**Computed volume per atom, static permittivity and refractive index of crystals that contain fluorine**

This table holds calculated values, not measured ones: the volume per atom, static permittivity and refractive index of 12 crystals that contain fluorine, obtained with PBEsol in Quantum ESPRESSO 7.5. The column for mean atomic mass needs no calculation. It follows from the formula of each crystal.

```
crystal	structure	volume per atom (Å³)	static relative permittivity	long-wavelength refractive index	mean atomic mass (u)
CsPbF3	R3c	21.699	16.2	1.738	79.42
BaAgTeF	P4/nmm	24.040	14.0	2.580	97.95
RbZnF3	cubic perovskite	13.827	8.2	1.597	41.57
BaCd3F8	Pm-3m	14.573	9.7	1.675	52.21
MgF2	P6_222	22.077	3.0	1.232	20.77
Mg2SnF6	P-62m	13.609	14.0	1.614	31.26
CsNbF6	R-3	18.672	6.8	1.493	42.48
SrCaF4	R-3m	14.581	8.2	1.517	33.95
CsAlF4	P4/mmm	14.965	7.2	1.510	39.31
K2SnF6	P-3m1	15.453	9.3	1.462	34.54
KSrCO3F	P-6m2	15.791	13.0	1.542	29.39
CsNaBeF4	P6_3	17.825	5.5	1.390	34.41
```

The static permittivity ranges from 3.0 for MgF2 to 16.2 for CsPbF3. On the whole, the refractive index is higher where the static permittivity is higher, though not in every case. The tendency does not hold for K2SnF6 and CsAlF4. The static permittivity of K2SnF6 is 9.3 and that of CsAlF4 is 7.2, but the refractive index of K2SnF6, 1.462, is lower than the 1.510 of CsAlF4.